Films with (110) faces: band gap, electron affinity and ionisation energy

Calculations with BLYP in VASP 6.6.1 gave the band gap, electron affinity and ionisation energy of 6 films with (110) faces. The table below shows the results. All structures were first relaxed with PBE. The values were then calculated on these structures.

```
crystal,crystal structure,film,band gap (eV),electron affinity (eV),ionisation energy (eV)
ScBN2(110),C2/m,7.8 Å,1.9,2.3,4.14
In2Ge2O7(110),C2/m,15.9 Å,1.5,5.8,7.26
AlAs(110),zinc blende,10.1 Å,1.0,4.1,5.11
InSb(110),zinc blende,11.7 Å,0.4,3.9,4.30
HfPtSe2S2(110),Imm2,15.8 Å,0.3,5.1,5.36
YScN2(110),P4/mmm,21.3 Å,0.1,2.9,3.02
```

In2Ge2O7(110) has the largest electron affinity in the table (5.8 eV). The smallest belongs to ScBN2(110) (2.3 eV). The table shows a tendency. The larger the electron affinity, the higher the ionisation energy, in most cases. YScN2(110) and ScBN2(110) are an exception. YScN2(110) has the larger electron affinity (2.9 eV against 2.3 eV). Yet its ionisation energy is lower, at 3.02 eV against 4.14 eV.